Point defects in crystals that contain zirconium: maximum atomic spin moment and maximum gap near the Fermi level

16 point defects in crystals that contain zirconium, each with its maximum atomic spin moment and maximum gap near the Fermi level. The numbers come from my PBE calculations in GPAW 26.7.0. The structures were relaxed beforehand with PBEsol.

```
crystal     crystal structure                                                               defect  max. spin moment of an atom (μB)  max. gap near the Fermi level (eV)
BaZrB2O6                  R-3                                           In-doped, cell of 40 atoms                             0.044                               4.310
Zr2HfTiO8               P-42m                                           La-doped, cell of 24 atoms                             0.080                               3.314
Li2ZrF6                 P-31m                                    Cu interstitial, cell of 28 atoms                             0.150                               1.764
Zr3HfS8                    P1                                     F interstitial, cell of 25 atoms                             0.156                               0.378
K2ZrSb2S6                 P-3                                   S-on-Sb antisite, cell of 33 atoms                             0.170                               0.681
Zr3HfO8                  Pmm2                                           Bi-doped, cell of 24 atoms                             0.175                               2.947
Zr3Ge3N8                   R3                                         Ge vacancy, cell of 27 atoms                             0.179                               1.641
ZrHfN2Cl2                   –                                    In-doped, sheet, cell of 24 atoms                             0.224                               1.617
Zr2HfGeO8                 I-4                                            N-doped, cell of 24 atoms                             0.261                               2.625
BaSrZrTiO6              F-43m                                                              16.7% N                             0.263                               1.213
Ba2ZrHfO6              P4/mmm                                                              16.7% N                             0.268                               2.094
BaZrO3                 I4/mcm                                                              16.7% N                             0.272                               1.796
Li4ZrO4                  Cmcm                                                              12.5% N                             0.273                               3.011
ZrHfO4                   P2_1                                         Hf vacancy, cell of 23 atoms                             0.452                               3.264
ZrTiO4                  I-4m2  Zr vacancy, −1% biaxial strain in the (001) plane, cell of 29 atoms                             0.620                               2.257
Zr2SiGeO8                 I-4                                           Ta-doped, cell of 24 atoms                             0.687                               3.379
```

Ta-doped Zr2SiGeO8 has the largest maximum atomic spin moment in the table, 0.687 μB. In-doped BaZrB2O6 has the smallest, 0.044 μB. Sorting by maximum gap near the Fermi level gives no clear order in the maximum atomic spin moment. For La-doped Zr2HfTiO8 and the Hf vacancy in ZrHfO4 the maximum gap near the Fermi level is almost equal (3.314 eV, 3.264 eV). Their maximum atomic spin moments differ clearly, 0.080 μB and 0.452 μB.